**Band gap and volume per atom for crystals that contain oxygen**

Below you will find 13 crystals that contain oxygen. Their band gap and volume per atom were computed with PBE in CP2K.

```
crystal	band gap (eV)	volume per atom (Å³)
IrO2 (Pa-3)	0.00	9.9
HfGeO4 (Pc)	3.22	10.7
TiWO4 (P2/c)	0.00	10.8
HfTi2WO8 (Pmmm)	0.00	11.4
NaNbO3 (R3c)	2.85	12.5
La2Ti2O7 (Cmc2_1)	3.00	13.1
GaInCdO4 (R3m)	0.54	13.5
Ge3SnO4 (Cmmm)	0.00	14.5
Li2NbSbO6 (Amm2)	1.13	14.9
MgV2O6 (Amm2)	1.86	15.4
LaTiSeO2 (P4/mmm)	0.00	16.6
Ta3NbO10 (Amm2)	2.65	17.4
InSbTe2O2 (Cmmm)	0.00	23.9
```

HfGeO4 and TiWO4 have nearly the same volume per atom (10.7 Å³ and 10.8 Å³), but their band gap differs clearly: 3.22 eV against 0.00 eV. In this table there is no clear relation between volume per atom and band gap. The 3 crystals that contain niobium have a mean band gap of 2.21 eV. For the others the mean is 0.86 eV. Keep in mind that not every crystal listed here has necessarily been made. Some are known only from calculations, and these calculations cannot show whether they can be made.